Calculated density and volume per atom of 13 crystals of two elements are collected in the table. All values were obtained with PBEsol in SIESTA.

| crystal | structure | density (g/cm³) | volume per atom (Å³) |
|---|---|---|---|
| CaCd2 | P6/mmm | 5.938 | 24.7 |
| GeSn | Fmmm | 6.827 | 23.3 |
| LuIn3 | Cu3Au type | 9.293 | 23.2 |
| InP | WC type | 5.633 | 21.5 |
| PbC | R-3m | 8.582 | 21.2 |
| PdBi | Cmc2_1 | 12.359 | 21.2 |
| GeO2 | P6_322 | 3.356 | 17.3 |
| Al5Ga2 | C2/m | 3.950 | 16.5 |
| MgCu | CsCl type | 4.833 | 15.1 |
| Hf6C5 | C2/m | 12.745 | 13.4 |
| TiN | zinc blende | 4.338 | 11.8 |
| HfO2 | Pa-3 | 10.347 | 11.3 |
| Al2O3 | Cmcm | 4.133 | 8.2 |

CaCd2 has the largest volume per atom in the table, and Al2O3 has the smallest volume per atom. Ordering the crystals by volume per atom does not produce a recognizable trend in the density. Mean atomic mass in u, divided by volume per atom in Å³ and multiplied by 1.6605, gives the density in g/cm³.